**Calculated maximum shift of a host atom, defect formation energy and outward shift of the neighbours of point defects in crystals that contain silicon**

The table lists the maximum shift of a host atom, defect formation energy and outward shift of the neighbours of 18 point defects in crystals that contain silicon. All values were calculated with PET-OMAD-S in UPET.

```
crystal      crystal structure                                                                                              defect  max. shift of a host atom (Å)  defect formation energy (eV)  mean outward shift of neighbours (Å)
SiGe3Sn4                    Pm                                                          Sn vacancy (site 1 of 4), cell of 31 atoms                            0.7                         2.138                                -0.569
SiGe4Sn3                  P3m1                                                          Ge vacancy (site 3 of 4), cell of 31 atoms                            2.0                         1.668                                -0.520
SrPtSi                   P2_13                                                                        Si vacancy, cell of 23 atoms                            0.5                         2.576                                -0.519
SiGeSe2S2                   C2                                                                        Si vacancy, cell of 29 atoms                            2.1                         3.323                                -0.491
Si7Ge                    I-42m                                                          Si vacancy (site 1 of 3), cell of 31 atoms                            0.3                         3.282                                -0.286
Si3Ge                     Pmm2                   Si vacancy (site 3 of 3), +1% biaxial strain in the (100) plane, cell of 31 atoms                            0.5                         3.078                                -0.280
Si2GeSn                   Pmm2                                                   Ge-on-Sn antisite (site 2 of 2), cell of 24 atoms                            0.1                        -0.212                                -0.139
Ta2W2Si5Ge3                 Pm                                                Ta vacancy (next to 3 Ge and 7 Si), cell of 23 atoms                            0.2                         3.239                                -0.052
SiGe                      Imm2  Si-on-Ge antisite (next to 3 Ge and 1 Si), −1% biaxial strain in the (001) plane, cell of 32 atoms                            0.0                         0.021                                -0.034
Ni2SiGe                   Pmm2                                                                        Si vacancy, cell of 31 atoms                            0.1                         2.160                                -0.033
Si4GeC3                     Cm                                                                 Si-on-Ge antisite, cell of 32 atoms                            0.0                        -0.267                                -0.023
Ti4Si3Ge                  P2/m                                                   Ti-on-Si antisite (site 2 of 3), cell of 32 atoms                            0.1                         0.465                                -0.001
PdPtSi2                 P2_1/m                                                                 Pt-on-Pd antisite, cell of 32 atoms                            0.0                        -0.205                                 0.007
Pt2SiGe                 Pmc2_1                                   Si-on-Pt antisite (next to 2 Ge, 4 Pt and 4 Si), cell of 32 atoms                            0.2                         2.266                                 0.015
V3Si                     Pm-3n                                                                  Si-on-V antisite, cell of 32 atoms                            0.1                         2.223                                 0.025
SiGe5                     P3m1                                                                 Ge-on-Si antisite, cell of 24 atoms                            0.0                        -0.046                                 0.036
Si5Ge3                      Cm                                                   Ge-on-Si antisite (site 1 of 5), cell of 32 atoms                            0.0                        -0.013                                 0.037
ZrCuSi2                 P4/nmm                                                                 Zr-on-Cu antisite, cell of 32 atoms                            0.2                         1.392                                 0.133
```

The Zr-on-Cu antisite in ZrCuSi2 has the largest outward shift of the neighbours in the table, 0.133 Å. The smallest outward shift of the neighbours belongs to the Sn vacancy in SiGe3Sn4, with -0.569 Å. As a rule, the maximum shift of a host atom is smaller in the crystals whose outward shift of the neighbours is larger. The rule is not strict. The trend has exceptions. One is the Zr-on-Cu antisite in ZrCuSi2. Its outward shift of the neighbours is 0.133 Å, above the -0.034 Å of the Si-on-Ge antisite in SiGe. But its maximum shift of a host atom, 0.2 Å, is larger than the 0.0 Å of the Si-on-Ge antisite in SiGe. Compare the Si-on-V antisite in V3Si and the Si-on-Ge antisite in Si4GeC3 as well. The outward shift of the neighbours is 0.025 Å for the Si-on-V antisite in V3Si and -0.023 Å for the Si-on-Ge antisite in Si4GeC3. The larger outward shift of the neighbours thus belongs to the Si-on-V antisite in V3Si. Even so, the maximum shift of a host atom of the Si-on-V antisite in V3Si (0.1 Å) is larger than that of the Si-on-Ge antisite in Si4GeC3 (0.0 Å). Split the table in two. The 3 crystals that contain tin have a mean outward shift of the neighbours of -0.409 Å. The rest have -0.098 Å. We treat neutral defects only. Atoms are exchanged with the pure elements, and the energies are given on that basis.